## Computed density, formation energy, volume per atom and minimum direct gap for a set of crystals of three elements

Listed below are the density, formation energy, volume per atom and minimum direct gap of 7 crystals of three elements, each computed at the PW91 level with ABINIT.

| crystal | structure | density (g/cm³) | formation energy (eV/atom) | volume per atom (Å³) | minimum direct gap (eV) |
|---|---|---|---|---|---|
| Na3SI | Pm-3m | 2.50 | -1.19 | 30.3 | 2.494 |
| Zn2TeSe | P3m1 | 5.29 | -0.57 | 26.5 | 0.418 |
| Zn2TeSe | P-4m2 | 5.31 | -0.58 | 26.4 | 0.835 |
| KCuCl2 | P4/mmm | 2.95 | -0.93 | 24.5 | 0.833 |
| PbTiO3 | cubic perovskite | 8.10 | -2.32 | 12.4 | 1.711 |
| ScNbO4 | P-4m2 | 5.17 | -2.98 | 10.8 | 2.145 |
| NbAlO4 | P-4m2 | 5.06 | -2.66 | 10.1 | 2.197 |

A tendency was seen for the formation energy to be higher in crystals with a larger volume per atom. For Na3SI and Zn2TeSe (P-4m2), the relation was reversed: Na3SI had the larger volume per atom (30.3 Å³, compared with 26.4 Å³), yet its formation energy (-1.19 eV/atom) was lower than that of Zn2TeSe (P-4m2) (-0.58 eV/atom). The mean volume per atom was 11.1 Å³ among the 3 crystals that contain oxygen and 26.9 Å³ among those that did not. Calculations with PW91 generally overestimate volumes slightly, so the resulting densities are slightly underestimated.